### Crystals that contain rhodium: formation energy, density and mean nearest-neighbour distance

Here we collect the formation energy, density and mean nearest-neighbour distance of 6 crystals that contain rhodium. The values come from calculations with r2SCAN, run in VASP. The mean atomic mass is not a calculated result. It follows from the formula.

| crystal | structure | formation energy (eV/atom) | density (g/cm³) | mean atomic mass (u) | mean nearest-neighbour distance (Å) |
|---|---|---|---|---|---|
| AuRh3 | Cmmm | 0.1845 | 14.305 | 126.4 | 2.743 |
| HgRhPb4 | I422 | 0.0260 | 12.312 | 188.7 | 3.023 |
| TaCo2Rh | P4/mmm | -0.2399 | 13.143 | 100.4 | 2.613 |
| RhSi | Pnma | -0.8423 | 7.950 | 65.5 | 2.410 |
| AlGaRh2 | R-3m | -0.9494 | 9.394 | 75.6 | 2.571 |
| TiAlRhRu | P4mm | -0.9969 | 8.306 | 69.7 | 2.609 |

In most cases, a higher mean atomic mass comes with a larger mean nearest-neighbour distance. AlGaRh2 and TiAlRhRu break the pattern. The mean atomic mass is 75.6 u for AlGaRh2 and 69.7 u for TiAlRhRu. The mean nearest-neighbour distance is 2.571 Å for AlGaRh2 and 2.609 Å for TiAlRhRu, so that of AlGaRh2 is smaller. Of all crystals here, HgRhPb4 has the largest mean nearest-neighbour distance, with 3.023 Å. At the other end is RhSi, with 2.410 Å.